**Results for crystals that contain tellurium: band gap and maximum atomic spin moment**

Calculations with r2SCAN+rVV10 in VASP gave the band gap and maximum atomic spin moment of 10 crystals that contain tellurium. These values are collected in the table. Before these calculations, the structures had been relaxed with PBE. The mean atomic mass is not a calculated result. It follows from the formula.

```
crystal     structure  band gap (eV)  mean atomic mass (u)  max. spin moment of an atom (μB)
Mn2HgTe3         Imm2           0.46                 115.5                              4.43
Co3PtTe4         P2/m           0.00                 110.3                              1.57
MnCdTe2          P3m1           1.07                 105.6                              4.44
VTe2        CdI2 type           0.00                 102.0                              1.60
NaMn2InTe4      I-42m           1.66                  94.8                              4.32
CrTe        rock salt           0.00                  89.8                              3.95
Mn2TeSe          P3m1           0.61                  79.1                              4.51
Mn2TeS          P-6m2           0.19                  67.4                              4.21
Mn2TeS             Cm           0.53                  67.4                              4.50
Co2WTeO8           P2           0.57                  46.4                              2.69
```

Where the maximum atomic spin moment is larger, the band gap is mostly larger too. Check Mn2TeS (Cm) and NaMn2InTe4 for yourself. Mn2TeS (Cm) has the larger maximum atomic spin moment (4.50 μB, against 4.32 μB for NaMn2InTe4), yet its band gap (0.53 eV) is smaller than that of NaMn2InTe4 (1.66 eV). Split the table in two. The 6 crystals that contain manganese average 4.40 μB in maximum atomic spin moment. The others average 2.45 μB.